## Results for point defects in crystals that contain arsenic: distance to the site's neighbours, maximum gap near the Fermi level and change in volume per atom

We calculate the distance to the site's neighbours, maximum gap near the Fermi level and change in volume per atom of 15 point defects in crystals that contain arsenic with PBEsol, using GPAW, and collect the values in the table below.

<table>
<tr><th>crystal</th><th>crystal structure</th><th>defect</th><th>mean distance to neighbours (Å)</th><th>max. gap near the Fermi level (eV)</th><th>change in volume (%)</th></tr>
<tr><td>AlAs</td><td>wurtzite</td><td>Zn-doped, cell of 36 atoms</td><td>2.44</td><td>1.6</td><td>-0.2</td></tr>
<tr><td>Al4AsP3</td><td>Pm</td><td>6.25% Zn</td><td>2.38</td><td>1.5</td><td>-0.3</td></tr>
<tr><td>Al2GaAs3</td><td>Imm2</td><td>10% Si</td><td>2.40</td><td>1.2</td><td>-0.3</td></tr>
<tr><td>Al2InAsP2</td><td>P3m1</td><td>Sn-doped, cell of 24 atoms</td><td>2.55</td><td>1.2</td><td>0.3</td></tr>
<tr><td>Al2InAs3</td><td>C222</td><td>P-doped, cell of 24 atoms</td><td>2.44</td><td>1.1</td><td>-0.9</td></tr>
<tr><td>MgSiAs2</td><td>I-42d</td><td>P-doped, cell of 32 atoms</td><td>2.41</td><td>1.0</td><td>-0.7</td></tr>
<tr><td>Al5GaAs6</td><td>P3m1</td><td>Si-doped, cell of 48 atoms</td><td>2.41</td><td>0.7</td><td>-0.1</td></tr>
<tr><td>GaAlAs2</td><td>R3m</td><td>In-doped, cell of 28 atoms</td><td>2.60</td><td>0.7</td><td>1.4</td></tr>
<tr><td>AlGa2As3</td><td>Imm2</td><td>Bi-doped, +0.75% biaxial strain in the (001) plane, cell of 30 atoms</td><td>2.66</td><td>0.7</td><td>1.4</td></tr>
<tr><td>B3SbAs2</td><td>P3m1</td><td>Si-doped, cell of 24 atoms</td><td>2.06</td><td>0.6</td><td>-0.7</td></tr>
<tr><td>CdAs2</td><td>I4_122</td><td>Na-doped, cell of 24 atoms</td><td>2.83</td><td>0.4</td><td>1.7</td></tr>
<tr><td>Al4SbAs3</td><td>P-43m</td><td>Sn-doped, cell of 32 atoms</td><td>2.59</td><td>0.4</td><td>0.2</td></tr>
<tr><td>AlInAsP</td><td>P3m1</td><td>Pb-doped, cell of 36 atoms</td><td>2.74</td><td>0.3</td><td>2.2</td></tr>
<tr><td>Al2AsP</td><td>Cm</td><td>25% Te, −3.6% biaxial strain in the (11-20) plane</td><td>2.64</td><td>0.3</td><td>2.5</td></tr>
<tr><td>In4AsP3</td><td>I-42m</td><td>Te-doped, cell of 32 atoms</td><td>2.85</td><td>0.2</td><td>3.0</td></tr>
</table>

The table shows a general tendency for the maximum gap near the Fermi level to decrease as the change in volume per atom increases, although not in every case. The tendency does not hold for Sn-doped Al2InAsP2 and Si-doped B3SbAs2. With 0.3 % against -0.7 %, Sn-doped Al2InAsP2 has the larger change in volume per atom, yet its maximum gap near the Fermi level is larger: 1.2 eV against 0.6 eV. The maximum gap near the Fermi level is largest for Zn-doped AlAs, at 1.6 eV, and smallest for Te-doped In4AsP3, at 0.2 eV.